Table of electron affinity, band gap and ionisation energy for films that contain oxygen

For 16 films that contain oxygen, the electron affinity, band gap and ionisation energy were calculated with PBE+D4 in VASP 6.6.1 and collected in the table below. Relaxed structures were taken from prior PBEsol calculations.

| crystal | crystal structure | film | electron affinity (eV) | band gap (eV) | ionisation energy (eV) |
|---|---|---|---|---|---|
| Au2O3(010) | Fdd2 | 9.6 Å | 6.3 | 0.22 | 6.5 |
| Bi2O3(010) | P2_1/c | 12.1 Å | 2.8 | 2.16 | 5.0 |
| K3Ca3C3S2O7F3(11-20) | – | 8 Å, S at the surface | 2.1 | 3.39 | 5.5 |
| MgZnO2(110) | P4/mmm | 6.4 Å | 3.2 | 1.20 | 4.4 |
| Bi2TeO2(101) | I4/mmm | 7.6 Å | 3.1 | 0.98 | 4.1 |
| K3Ca3Se2C3O7F3(11-20) | – | 8 Å, Se at the surface | 2.3 | 2.80 | 5.1 |
| Ga2O3(0001) | R-3c | 9.0 Å | 4.0 | 2.92 | 6.9 |
| SiO2(0001) | P3_221 | 7.3 Å | 4.8 | 3.65 | 8.5 |
| CaSO4(110) | F-43m | 6.0 Å | 2.3 | 5.13 | 7.4 |
| Si2N2O(110) | Cmc2_1 | 9.4 Å | 3.0 | 3.64 | 6.7 |
| CO2(001) | P4_12_12 | 4.2 Å | 3.8 | 5.38 | 9.2 |
| GaInO3(0001) | R-3 | 4.7 Å | 3.9 | 1.36 | 5.3 |
| In2O3(110) | C2/m | 12.7 Å | 5.0 | 0.99 | 5.9 |
| Na2LiN3O6(010) | Imm2 | 10.3 Å | 2.8 | 2.39 | 5.2 |
| Bi2SeO2(101) | I4/mmm | 11.1 Å | 3.2 | 1.37 | 4.5 |
| Al2O3(100) | C2/m | 11.5 Å | 2.5 | 4.43 | 6.9 |

In most pairs of crystals, the one with the higher ionisation energy also had the larger band gap. Au2O3(010) and Bi2O3(010) did not fit this. The ionisation energy of Au2O3(010) was higher (6.5 eV against 5.0 eV), but its band gap, 0.22 eV, was smaller than the 2.16 eV of Bi2O3(010). The 3 crystals that contain carbon had a mean band gap of 3.86 eV, the others one of 2.34 eV. CO2(001) came out with the largest band gap (5.38 eV), while Au2O3(010) had the smallest (0.22 eV).